Crystals of space group Fm-3m that contain boron: formation energy and volume per atom

I ran PBE+U calculations in VASP 6.6.1 for 6 crystals of space group Fm-3m that contain boron, and the table gives the resulting formation energy and volume per atom.

```
crystal,formation energy (eV/atom),volume per atom (Å³)
EuGdB12,-0.45,10.14
SmEuB12,-0.47,10.17
NdEuB12,-0.48,10.23
Gd2Fe21B6,-0.14,11.08
Eu6Mg23B,-0.02,26.64
Gd6Tl23B,0.00,30.53
```

The highest formation energy in the table belongs to Gd6Tl23B (0.00 eV/atom), and the lowest to NdEuB12 (-0.48 eV/atom). As a rule, though not without exceptions, a larger volume per atom goes together with a higher formation energy in this table. Compare NdEuB12 with EuGdB12. The volume per atom is 10.23 Å³ for NdEuB12 and 10.14 Å³ for EuGdB12, so it is larger for NdEuB12, yet the formation energy of NdEuB12, -0.48 eV/atom, is lower than the -0.45 eV/atom of EuGdB12.